A table of density, Poisson's ratio and elastic constant C12 for crystals of space group Fm-3m

This table gathers 9 crystals of space group Fm-3m and gives the density, Poisson's ratio and elastic constant C12 of each, as SevenNet-0 predicts them in SevenNet 0.13.0.

| crystal | density (g/cm³) | Poisson's ratio | C12 (GPa) |
|---|---|---|---|
| Li3P | 1.6 | 0.24 | 33.5 |
| Li3As | 2.8 | 0.31 | 41.0 |
| Ca6TiO8 | 3.2 | 0.25 | 62.8 |
| Ca6SnO8 | 3.6 | 0.25 | 60.0 |
| Li3Bi | 5.1 | 0.37 | 27.3 |
| CaTa2O6 | 6.6 | 0.28 | 78.9 |
| Ba2ZrTaO6 | 7.2 | 0.29 | 85.5 |
| HfTiPb2O6 | 9.1 | 0.35 | 109.8 |
| NiW3 | 16.8 | 0.43 | 281.8 |

Where the density is higher, the elastic constant C12 tends to be higher too. Compare Li3Bi with Li3As. The density is higher for Li3Bi, 5.1 g/cm³ against 2.8 g/cm³, and still the elastic constant C12 of Li3Bi is lower: 27.3 GPa against 41.0 GPa. No crystal here has a density above that of NiW3, 16.8 g/cm³, and none falls below that of Li3P, 1.6 g/cm³. Split the table in two: 3 crystals contain lithium and average a density of 3.2 g/cm³, and the remaining ones average 7.8 g/cm³.